**A comparison of densities of states near the Fermi level among crystals of space group P-6m2**

Using PBE+D3(BJ) calculations run in GPAW, the densities of states near the Fermi level were determined for 15 crystals of space group P-6m2. The results are shown below. The column for the mean atomic mass requires no calculation, as its values are determined by the chemical formula alone.

```json
[
  {"crystal": "AlBAs2", "mean atomic mass (u)": 47, "DOS within 0.2 eV of the Fermi level (states/eV per atom)": 0.07},
  {"crystal": "NbWSe4", "mean atomic mass (u)": 99, "DOS within 0.2 eV of the Fermi level (states/eV per atom)": 0.45},
  {"crystal": "TaAsCl", "mean atomic mass (u)": 97, "DOS within 0.2 eV of the Fermi level (states/eV per atom)": 0.46},
  {"crystal": "HfTaSe4", "mean atomic mass (u)": 113, "DOS within 0.2 eV of the Fermi level (states/eV per atom)": 0.49},
  {"crystal": "NaGaSe2", "mean atomic mass (u)": 63, "DOS within 0.2 eV of the Fermi level (states/eV per atom)": 0.54},
  {"crystal": "PTeBr", "mean atomic mass (u)": 79, "DOS within 0.2 eV of the Fermi level (states/eV per atom)": 0.60},
  {"crystal": "TaMoAs2Cl2", "mean atomic mass (u)": 83, "DOS within 0.2 eV of the Fermi level (states/eV per atom)": 0.63},
  {"crystal": "TaSbSe4", "mean atomic mass (u)": 103, "DOS within 0.2 eV of the Fermi level (states/eV per atom)": 0.64},
  {"crystal": "ScSbTe2Se2", "mean atomic mass (u)": 97, "DOS within 0.2 eV of the Fermi level (states/eV per atom)": 0.64},
  {"crystal": "ScPTe2Se2", "mean atomic mass (u)": 82, "DOS within 0.2 eV of the Fermi level (states/eV per atom)": 0.65},
  {"crystal": "NbSbP2I2", "mean atomic mass (u)": 88, "DOS within 0.2 eV of the Fermi level (states/eV per atom)": 0.67},
  {"crystal": "ScAsTe2Se2", "mean atomic mass (u)": 89, "DOS within 0.2 eV of the Fermi level (states/eV per atom)": 0.69},
  {"crystal": "NbSbAs2Br2", "mean atomic mass (u)": 87, "DOS within 0.2 eV of the Fermi level (states/eV per atom)": 0.71},
  {"crystal": "NbSbSe4", "mean atomic mass (u)": 88, "DOS within 0.2 eV of the Fermi level (states/eV per atom)": 0.73},
  {"crystal": "WSbBr", "mean atomic mass (u)": 129, "DOS within 0.2 eV of the Fermi level (states/eV per atom)": 0.76}
]
```

Among all entries, the highest density of states near the Fermi level is found for WSbBr and the lowest density of states near the Fermi level for AlBAs2, with values of 0.76 states/eV per atom and 0.07 states/eV per atom respectively. No clear relation between the mean atomic mass and the density of states near the Fermi level is apparent in this table. Averaged over the 6 crystals that contain antimony, the density of states near the Fermi level is 0.69 states/eV per atom, compared with 0.51 states/eV per atom for the others. For ScPTe2Se2 0.65 states/eV per atom, ScAsTe2Se2 0.69 states/eV per atom, ScSbTe2Se2 0.64 states/eV per atom, the steps down the group of the varying element do not shift the density of states near the Fermi level in a single direction.